Shear modulus, Poisson's ratio and volume per atom of crystals of two elements

The table lists 15 crystals of two elements with their shear modulus, Poisson's ratio and volume per atom. Every value comes from my MACE-MPA-0 calculations in MACE 0.3.16.

```
crystal    structure  shear modulus (GPa)  Poisson's ratio  volume per atom (Å³)
GeTe       rock salt                32.26           0.2306                  27.1
CaGe2           R-3m                32.62           0.2529                  24.0
Al3Mo         I4/mmm                81.87           0.2713                  14.6
YCu        CsCl type                34.52           0.2908                  21.3
PaSb2         P4/nmm                38.45           0.2961                  27.3
KC          I4_1/acd                13.32           0.3208                  26.2
ZnFe5           Cmmm                69.70           0.3220                  12.1
Al2Co         I4/mmm                60.85           0.3270                  12.6
MgS2            C2/m                21.32           0.3502                  20.6
NbRu          P4/mmm                58.45           0.3688                  16.0
Pd2Pt3          C2/m                57.19           0.3762                  15.5
SrO      zinc blende                15.13           0.3829                  22.7
GaPb2         I4/mmm                 7.63           0.4123                  27.6
FeAu7          Fm-3m                19.91           0.4241                  17.6
Ti3Ag     Cu3Au type                17.40           0.4256                  17.1
```

I get the largest volume per atom for GaPb2 (27.6 Å³) and the smallest volume per atom for ZnFe5 (12.1 Å³). I see a general trend: a higher shear modulus usually comes with a smaller volume per atom. An exception I noticed is PaSb2: its shear modulus of 38.45 GPa is above the 17.40 GPa of Ti3Ag, but its volume per atom, 27.3 Å³, is larger than the 17.1 Å³ I get for Ti3Ag.